**Calculated surface energy and electron affinity of films that contain oxygen**

We calculated the surface energy and electron affinity of 8 films that contain oxygen with r2SCAN, using VASP. The values are collected below.

```
crystal           crystal structure    film  surface energy (J/m²)  electron affinity (eV)
Y2HfO5(001)                    Cmcm  10.8 Å                    1.4                     1.0
TaAlO4(100)                    C2/m   5.8 Å                    0.8                     3.1
SnPbO3(110)                    Cmcm  12.4 Å                    0.9                     3.4
AlGaO3(010)                      Cc  11.2 Å                    1.2                     3.7
Mg4ZnO5(100)                   C2/m  12.9 Å                    3.3                     3.9
AlInCu2O4(10-10)              P-3m1  13.3 Å                    0.5                     4.2
SnSiO4(100)                 P-42_1m   6.8 Å                    1.1                     5.3
CrIn2TeO8(010)                 Cmmm   3.4 Å                    0.9                     6.2
```

The electron affinity is largest for CrIn2TeO8(010) and smallest for Y2HfO5(001), with values of 6.2 eV and 1.0 eV. The surface energy varies without a clear pattern when the crystals are ordered by electron affinity.